**Calculated mean nearest-neighbour distance and density of crystals that contain indium**

The following data cover 8 crystals that contain indium. Their mean nearest-neighbour distance and density were calculated with PBE+D3(BJ), using VASP. The mean atomic mass is not a calculated result but follows from the formula.

```
crystal            mean nearest-neighbour distance (Å)  mean atomic mass (u)  density (g/cm³)
InAuH4 (Cmmm)                                    1.712                    53             7.46
GaInSeS (P6_3mc)                                 2.510                    74             4.85
InS (C2/m)                                       2.552                    73             5.30
In4SeS3 (P-3m1)                                  2.565                    79             4.86
InSeBr (Pnma)                                    2.698                    91             4.87
In8Te4Se3S (P3m1)                                2.739                   106             5.53
InAs (NiAs type)                                 2.851                    95             6.82
InTeI (P2_1/c)                                   2.896                   123             5.80
```

Crystals with a larger mean nearest-neighbour distance tend to have a higher mean atomic mass as well. One departure from the tendency involves InS and GaInSeS. Although InS has the larger mean nearest-neighbour distance of the two, at 2.552 Å against 2.510 Å, its mean atomic mass of 73 u is lower than the 74 u of GaInSeS. The values of mean nearest-neighbour distance span the interval between InAuH4, with 1.712 Å, and InTeI, with 2.896 Å.